**Results for crystals that contain tellurium: volume per atom and formation energy**

We calculate the volume per atom and formation energy of 10 crystals that contain tellurium with SevenNet-0 in SevenNet, and the table below gives the results. The column of mean atomic masses needs no calculation, since the formula fixes it.

| crystal | volume per atom (Å³) | mean atomic mass (u) | formation energy (eV/atom) |
|---|---|---|---|
| Ge2SnTe3 (P4/mmm) | 29.0 | 108 | −0.163 |
| Au2HgSiTe3S (Cm) | 29.2 | 130 | −0.170 |
| Ge3TeSeS (P3m1) | 25.2 | 76 | −0.172 |
| InTe (rock salt) | 31.3 | 121 | −0.310 |
| ZnHgTeS (R3m) | 28.2 | 106 | −0.312 |
| ZnSnPb6Te5Se3 (Amm2) | 31.7 | 144 | −0.430 |
| ZnCdTeSe (Ima2) | 29.7 | 96 | −0.560 |
| Zn2TeS (P3m1) | 24.8 | 73 | −0.575 |
| Bi4TeSO4 (Cmmm) | 19.4 | 106 | −0.956 |
| SrGeTeO6 (P312) | 14.0 | 43 | −1.855 |

Of all entries, ZnSnPb6Te5Se3 shows the largest volume per atom (31.7 Å³) and SrGeTeO6 the smallest volume per atom (14.0 Å³). In most cases, a higher mean atomic mass goes with a larger volume per atom. Ge2SnTe3 and ZnCdTeSe go against this tendency: Ge2SnTe3 has the higher mean atomic mass (108 u against 96 u), yet its volume per atom is smaller, 29.0 Å³ against 29.7 Å³. A close match in mean atomic mass (108 u for Ge2SnTe3, 106 u for Bi4TeSO4) does not carry over to the volume per atom, which is 29.0 Å³ for Ge2SnTe3 and 19.4 Å³ for Bi4TeSO4.